# Band gaps for a set of crystals that contain oxygen

For 7 crystals that contain oxygen, the band gaps were calculated with r2SCAN0 using VASP. The values are given below. The structures used were not relaxed with the present method but had been relaxed earlier with PBEsol. Unlike the other columns, the mean atomic mass is taken from the formula rather than from the calculations.

```
crystal    structure  band gap (eV)  mean atomic mass (u)
YNbO4         Pmn2_1            5.2                  41.0
BaTi2PbO6        R3m            4.6                  53.6
HfSn3O6       P4/mmm            3.8                  63.1
Si2SnO6           C2            6.4                  30.1
ScAlFe2O6         R3            5.1                  28.0
LiScO2      I4_1/amd            6.9                  21.0
Ti2GeO6           C2            6.5                  29.4
```

Where a crystal has a higher mean atomic mass than another, its band gap is in most cases smaller. Exceptions exist, such as Si2SnO6 compared with ScAlFe2O6. The mean atomic mass of Si2SnO6 (30.1 u) is higher than that of ScAlFe2O6 (28.0 u), but its band gap (6.4 eV) is larger than 5.1 eV. The smallest band gap is obtained for HfSn3O6 (3.8 eV) and the largest band gap for LiScO2 (6.9 eV).